We calculated the density and mean nearest-neighbour distance of 14 crystals that contain hafnium with SevenNet-0, using SevenNet. The results are collected in the table. The column for mean atomic mass came from the formula alone, not from the calculations.

<table>
<tr><th>crystal</th><th>structure</th><th>density (g/cm³)</th><th>mean atomic mass (u)</th><th>mean nearest-neighbour distance (Å)</th></tr>
<tr><td>HfCo6Ge6</td><td>P6/mmm</td><td>9.319</td><td>74.45</td><td>2.4577</td></tr>
<tr><td>Hf2GeO6</td><td>C222</td><td>4.357</td><td>58.40</td><td>1.8386</td></tr>
<tr><td>HfTi3O8</td><td>P-42m</td><td>6.053</td><td>37.51</td><td>1.9171</td></tr>
<tr><td>HfWO5</td><td>I4mm</td><td>5.316</td><td>63.19</td><td>1.8930</td></tr>
<tr><td>HfTiO4</td><td>I4_1/a</td><td>7.485</td><td>48.39</td><td>1.9075</td></tr>
<tr><td>HfAl</td><td>WC type</td><td>8.691</td><td>102.74</td><td>2.9664</td></tr>
<tr><td>Hf3O</td><td>R-3c</td><td>13.285</td><td>137.87</td><td>2.2427</td></tr>
<tr><td>SrHfO3</td><td>P6_3/mmc</td><td>7.053</td><td>62.82</td><td>2.1813</td></tr>
<tr><td>Hf2TiGeO8</td><td>P2</td><td>6.566</td><td>50.46</td><td>1.9405</td></tr>
<tr><td>HfTaRe</td><td>Imma</td><td>16.126</td><td>181.88</td><td>2.8135</td></tr>
<tr><td>BaSrHfTiO6</td><td>I-4</td><td>6.702</td><td>54.73</td><td>2.1677</td></tr>
<tr><td>KLaHf2O6</td><td>I-42m</td><td>7.587</td><td>63.10</td><td>2.1975</td></tr>
<tr><td>HfTiN2</td><td>P-6m2</td><td>9.856</td><td>63.59</td><td>2.1932</td></tr>
<tr><td>Hf3CrMo2N6</td><td>P3m1</td><td>11.207</td><td>71.95</td><td>2.1694</td></tr>
</table>

Of the crystals in the table, HfAl had the largest mean nearest-neighbour distance (2.9664 Å) and Hf2GeO6 the smallest mean nearest-neighbour distance (1.8386 Å). Crystals with a higher density mostly had a larger mean nearest-neighbour distance as well, though not in every case. Hf3O and HfAl went against the tendency. The density was higher for Hf3O (13.285 g/cm³) than for HfAl (8.691 g/cm³), while the mean nearest-neighbour distance of Hf3O (2.2427 Å) was smaller than that of HfAl (2.9664 Å). The trend also failed for Hf3CrMo2N6 and KLaHf2O6. Although Hf3CrMo2N6 had a higher density than KLaHf2O6 (11.207 g/cm³ vs. 7.587 g/cm³), the mean nearest-neighbour distance of Hf3CrMo2N6 (2.1694 Å) was smaller than that of KLaHf2O6 (2.1975 Å).